The table below lists the formation energy and shear modulus of 9 crystals that contain zinc, all calculated with MACE-MPA-0 in MACE 0.3.16.

```
crystal        structure  formation energy (eV/atom)  shear modulus (GPa)
ZnAg           CsCl type                       -0.05                   20
ZnCu2GeTe4          Ama2                       -0.21                   18
ZnAlAu      half-Heusler                       -0.28                   17
Zn4GeS6               Cc                       -0.60                   28
Zn2CdSe2S             P1                       -0.70                   22
Mg3ZnSe4            C2/m                       -1.03                   38
Mg6ZnCdSe8          C2/m                       -1.03                   36
ZnCdO2            P4/mmm                       -1.20                   53
Zn4CdO5               Cm                       -1.47                   35
```

Sort the crystals by shear modulus, and their formation energies mostly run the other way. With a shear modulus of 20 GPa, ZnAg outranks ZnAlAu at 17 GPa. Its formation energy, however, comes out higher: -0.05 eV/atom for ZnAg against -0.28 eV/atom for ZnAlAu.